## Calculated maximum atomic spin moment, maximum gap near the Fermi level and distance to the site's neighbours of tellurium-doped crystals

The following table holds calculated maximum atomic spin moment, maximum gap near the Fermi level and distance to the site's neighbours for 8 tellurium-doped crystals. The calculations used r2SCAN and were run in VASP.

| crystal | crystal structure | defect | max. spin moment of an atom (μB) | max. gap near the Fermi level (eV) | mean distance to neighbours (Å) |
|---|---|---|---|---|---|
| CsClO3 | R3m | Te-doped, cell of 35 atoms | 0.204 | 4.41 | 1.839 |
| Li3BrCl2 | Immm | Te-doped, cell of 30 atoms | 0.430 | 4.01 | 2.820 |
| Cs2NaLaCl6 | Fm-3m | Te-doped, cell of 30 atoms | 0.467 | 3.31 | 3.107 |
| CaCl2 | fluorite | Te-doped, cell of 48 atoms | 0.399 | 3.65 | 3.151 |
| KNaCl2 | P4/mmm | Te-doped, cell of 32 atoms | 0.475 | 3.14 | 3.211 |
| TlCl | Cmcm | Te-doped, cell of 24 atoms | 0.350 | 1.88 | 3.283 |
| CsCl | rock salt | Te-doped, cell of 32 atoms | 0.454 | 3.61 | 3.710 |
| Cs2IF | P4/mbm | Te-doped, cell of 32 atoms | 0.433 | 2.22 | 4.176 |

With 4.41 eV, Te-doped CsClO3 has the largest maximum gap near the Fermi level of all, while the maximum gap near the Fermi level of Te-doped TlCl, 1.88 eV, is the smallest in the table. As a tendency, the maximum gap near the Fermi level is smaller in those crystals whose distance to the site's neighbours is larger. Compare Te-doped CsCl and Te-doped KNaCl2: the first has the larger distance to the site's neighbours, 3.710 Å against 3.211 Å, but its maximum gap near the Fermi level is larger, 3.61 eV against 3.14 eV.